Listed are 9 crystals with the cubic perovskite structure with their band gaps, as calculated by PBEsol in Elk. Prior to these calculations, the structures had been relaxed with r2SCAN. The mean atomic mass follows directly from the formula of each crystal and is not a calculated result.

| crystal | mean atomic mass (u) | band gap (eV) |
|---|---|---|
| LaTiO3 | 46.95 | 0.0 |
| BaTiS3 | 56.28 | 0.0 |
| CdTiO3 | 41.65 | 0.0 |
| SrSnO3 | 50.87 | 1.3 |
| CsCdCl3 | 70.33 | 1.6 |
| CsBaH3 | 54.65 | 2.0 |
| SrSiO3 | 32.74 | 2.9 |
| CsCaH3 | 35.20 | 2.9 |
| CaHfO3 | 53.31 | 3.6 |

No consistent tendency linking the band gap to the mean atomic mass is observed in the table. Averaged over the 3 crystals that contain titanium, the band gap is 0.0 eV. For the remaining crystals the average is 2.4 eV. Band gaps calculated with PBEsol are usually smaller than measured ones.